Crystals of space group Cmcm that contain rhodium: net spin moment per atom and formation energy

We look at the net spin moment per atom and formation energy of 7 crystals of space group Cmcm that contain rhodium. The numbers are calculated, not measured. The method is PBE+U, and the program is VASP 6.6.1. Unlike the other columns, the mean atomic mass is not computed. It is taken from the formula.

```
crystal,net moment per atom (μB),mean atomic mass (u),formation energy (eV/atom)
Gd3Rh4Ru,2.55,123,-0.410
Eu2Zn2Al7Rh3,1.02,67,-0.595
EuRh2Sn4,1.01,119,-0.550
LaGdHg4Rh2,0.90,163,-0.387
Gd2Ga9Rh3,0.00,89,-0.690
Gd2Al9Rh3,0.00,62,-0.812
NiRhF5,0.00,37,-1.941
```

Crystals with a larger net spin moment per atom mostly have a higher formation energy as well. This is a tendency, not a strict rule. An exception appears with Eu2Zn2Al7Rh3 and LaGdHg4Rh2. Of the two, Eu2Zn2Al7Rh3 has the larger net spin moment per atom: 1.02 μB versus 0.90 μB. Its formation energy, however, is lower: -0.595 eV/atom versus -0.387 eV/atom.